Table of band gap, Young's modulus and Debye temperature for crystals of three elements

10 crystals of three elements were calculated with PBEsol+D3(BJ) in VASP. The table gives their band gap, Young's modulus and Debye temperature.

```
crystal   structure  band gap (eV)  Young's modulus (GPa)  elastic Debye temperature (K)
ZnCd3Te4      P-43m            0.9                   42.6                            171
ZnCd3S4       P-43m            1.3                   54.5                            240
Sr3BiAs       Pm-3m            0.0                   55.3                            212
InCuSe2       P-4m2            0.0                   58.8                            223
In4SbAs3      P-43m            0.0                   61.4                            218
Sr3BiP        Pm-3m            0.0                   61.5                            232
Al4As3P        Amm2            1.1                  105.3                            409
Al4As3P       P-43m            1.2                  105.3                            409
Al4AsP3       P-43m            1.1                  113.3                            482
ZnBeS2        P-4m2            2.9                  120.6                            477
```

The Debye temperature and the Young's modulus tend to increase together across the table. The trend breaks for ZnCd3S4 and In4SbAs3. Although the Debye temperature of ZnCd3S4 is higher, at 240 K against 218 K, its Young's modulus of 54.5 GPa is lower than the 61.4 GPa of In4SbAs3. The Debye temperature ranges from 171 K for ZnCd3Te4 to 482 K for Al4AsP3. Averaged over the 3 crystals that contain aluminium, the Debye temperature is 433 K. The remaining entries average 253 K.